**Minimum direct gap, electron affinity and ionisation energy for a set of films that contain magnesium**

For 9 films that contain magnesium, the minimum direct gap, electron affinity and ionisation energy were computed with r2SCAN, using VASP 6.6.1. The results are given in the table. We took the structures as relaxed with PBEsol and did not relax them again.

```
crystal          crystal structure                     film  minimum direct gap (eV)  electron affinity (eV)  ionisation energy (eV)
Mg3Se2S(100)                 I-4m2                    4.1 Å                      3.7                   2.655                   6.402
MgSe(10-10)               wurtzite                   14.6 Å                      3.2                   3.289                   6.514
MgTa2O6(001)              P4_2/mnm                   18.4 Å                      3.2                   4.617                   7.780
Mg2CdO3(100)                  C2/m                   19.8 Å                      2.6                   2.539                   4.824
Mg2SeS(11-20)                 R-3m                    3.8 Å                      2.4                   3.160                   5.589
CaMg2Sb2(0001)               P-3m1                   14.9 Å                      2.3                   2.490                   4.016
MgZn3O4(11-20)                P3m1                    8.1 Å                      2.1                   3.916                   6.039
MgCd3Ge4N8(010)                  –  14 Å, Mg at the surface                      1.5                   4.232                   5.710
Y2MgC2(11-20)                P-6m2                    7.5 Å                      0.2                   2.656                   2.857
```

Of all the crystals listed, MgTa2O6(001) has the largest electron affinity, at 4.617 eV. The smallest value belongs to CaMg2Sb2(0001), at 2.490 eV. Crystals with a higher ionisation energy mostly have a larger electron affinity as well, though this is a tendency and not a strict rule. Compare Mg3Se2S(100) with Mg2SeS(11-20). Although Mg3Se2S(100) has the higher ionisation energy (6.402 eV versus 5.589 eV), its electron affinity of 2.655 eV is smaller than the 3.160 eV of Mg2SeS(11-20).